Using PBEsol in VASP, we obtained the bulk modulus, elastic constant C44 and elastic constant C11 of 12 crystals of two elements. The table shows them.

```
crystal             bulk modulus (GPa)  C44 (GPa)  C11 (GPa)
CoPt (P4/mmm)                   252.74      150.6        486
AlRe3 (Fm-3m)                   321.12      143.6        406
Nb2Mo (P-3m1)                   212.92       79.1        296
YF3 (ReO3 type)                  78.12        9.6        210
HfZn3 (Cu3Au type)              115.67       82.0        146
WSe3 (P6/mmm)                    61.57       13.4        127
LuAg2 (I4/mmm)                   96.02       46.3        116
NaF (rock salt)                  50.02       27.1        106
Mg3Sn (Cu3Au type)               46.10       24.1         83
Li2Zn (P6/mmm)                   33.33       10.8         65
HgTe (wurtzite)                  41.50       11.4         61
SrTl (CsCl type)                 29.87       26.4         43
```

A trend links the two properties. When the elastic constant C11 is higher, the bulk modulus is usually higher as well. Compare CoPt with AlRe3. The elastic constant C11 of CoPt is higher, at 486 GPa against 406 GPa. But its bulk modulus is lower, at 252.74 GPa against 321.12 GPa. The bulk modulus is highest for AlRe3, at 321.12 GPa, and lowest for SrTl, at 29.87 GPa.